# Calculated formation energy and band gap of crystals of space group C2

We calculate formation energy and band gap for 9 crystals of space group C2 with PBE, using SIESTA, and list them below. Unlike the other values, the mean atomic mass follows directly from the formula.

| crystal | formation energy (eV/atom) | mean atomic mass (u) | band gap (eV) |
|---|---|---|---|
| Ta2NbSi3Ge3 | -0.34 | 84.1 | 0.00 |
| Nb4AsP3 | -0.93 | 67.4 | 0.00 |
| Y2TaNbO8 | -3.29 | 48.3 | 3.58 |
| Sc3GaIn2N6 | -0.98 | 43.2 | 1.81 |
| ScGaN2 | -1.10 | 35.7 | 1.48 |
| V2MnCdO7 | -2.11 | 34.7 | 0.93 |
| AlGa2P3O12 | -2.12 | 25.1 | 4.59 |
| Al2GaP3O12 | -2.29 | 22.7 | 4.92 |
| AlBN2 | -1.24 | 16.5 | 2.59 |

The formation energy is highest for Ta2NbSi3Ge3, at -0.34 eV/atom, and lowest for Y2TaNbO8, at -3.29 eV/atom. A higher formation energy mostly comes with a smaller band gap. Exceptions exist, among them Sc3GaIn2N6 and V2MnCdO7. The formation energy of Sc3GaIn2N6 is higher (-0.98 eV/atom versus -2.11 eV/atom), while its band gap is larger (1.81 eV versus 0.93 eV). Averaged over the 4 crystals that contain oxygen, the formation energy is -2.45 eV/atom. The others average -0.92 eV/atom. Whether every crystal listed can be made remains open, since calculations of this kind do not show it. Some exist only on paper.